### Computed elastic constant C44 and volume per atom of crystals that contain mercury

Let's look at 9 crystals that contain mercury. We use UPET 0.3.1 with PET-OMat-S+D3(BJ) to calculate their elastic constant C44 and volume per atom, and the table sums them up.

```
crystal             C44 (GPa)  volume per atom (Å³)
Be3HgSeS3 (P3m1)         37.4                17.127
Zn2HgS3 (R3m)            23.6                21.451
InAgHg2Te4 (I-42m)       19.5                34.330
Hg4Te3Se (P-43m)         18.5                33.758
Zn2HgTe3 (P3m1)          15.9                30.411
Zn3HgTe4 (P3m1)          15.5                29.860
HgCdSe2 (P3m1)           11.5                29.152
Cd2HgTe3 (P3m1)           8.9                34.883
CdHgI4 (P-4m2)            7.4                40.283
```

Of all these crystals, Be3HgSeS3 shows the smallest volume per atom at 17.127 Å³, while CdHgI4 reaches 40.283 Å³, the largest volume per atom here. If we compare any two crystals, the one with the larger volume per atom most often has the lower elastic constant C44. InAgHg2Te4 breaks this: its volume per atom is 34.330 Å³ against 29.152 Å³ for HgCdSe2, so it has the larger volume per atom, yet its elastic constant C44 of 19.5 GPa is higher than the 11.5 GPa of HgCdSe2. The same thing happens with Hg4Te3Se and Zn3HgTe4. Going from Zn3HgTe4 to Hg4Te3Se, the volume per atom rises from 29.860 Å³ to 33.758 Å³, and still the elastic constant C44 of Hg4Te3Se, at 18.5 GPa, is higher than the 15.5 GPa of Zn3HgTe4.